Computed longitudinal speed of sound, shear modulus and minimum optical phonon frequency: crystals of two elements

PBEsol calculations in SIESTA give the longitudinal speed of sound, shear modulus and minimum optical phonon frequency shown below for 9 crystals of two elements.

```
crystal,longitudinal speed of sound (km/s),shear modulus (GPa),min. optical phonon at Γ (cm⁻¹)
WP (WC type),6.075,150.01,401
CuRh3 (Pmmm),6.043,122.43,138
NbPt (R-3m),4.882,83.84,104
NiCu (P4/mmm),6.022,82.31,220
ZnAg3 (R-3m),4.013,34.57,53
WSe3 (P-1),3.645,31.74,35
Au3Pd (Cu3Au type),3.564,30.84,97
NaGe2 (CdI2 type),3.699,16.90,123
LiBi (P4/mmm),2.772,14.76,200
```

With 150.01 GPa, WP tops the table in shear modulus. At the bottom is LiBi, with 14.76 GPa. Crystals whose shear modulus is higher tend to have a higher longitudinal speed of sound as well. Compared with NiCu, NbPt has a higher shear modulus (83.84 GPa, 82.31 GPa) and still a lower longitudinal speed of sound (4.882 km/s, 6.022 km/s).